## Density and formation energy of crystals of space group P-3m1

The table below lists 9 crystals of space group P-3m1 with their density and formation energy. All values were calculated with SevenNet-0 in SevenNet.

```
crystal,density (g/cm³),formation energy (eV/atom)
Rb2RuF6,4.095,-2.32
Ba2SrTi3O9,5.598,-3.14
TiMoC2,6.576,-0.38
Ce2ZrO6,6.720,-3.43
Fe2Si,7.190,-0.43
FeNi3Si2,7.351,-0.46
Nb4CN3,7.772,-0.82
Gd2O3,8.323,-3.47
NiAuSn2,10.067,-0.25
```

Of all crystals here, Gd2O3 comes out with the lowest formation energy, -3.47 eV/atom. At the other end is NiAuSn2, with -0.25 eV/atom. The formation energy does not follow the density in any clear way in this set. Splitting the table helps here: the 3 crystals that contain oxygen have an average formation energy of -3.35 eV/atom, the other crystals one of -0.78 eV/atom.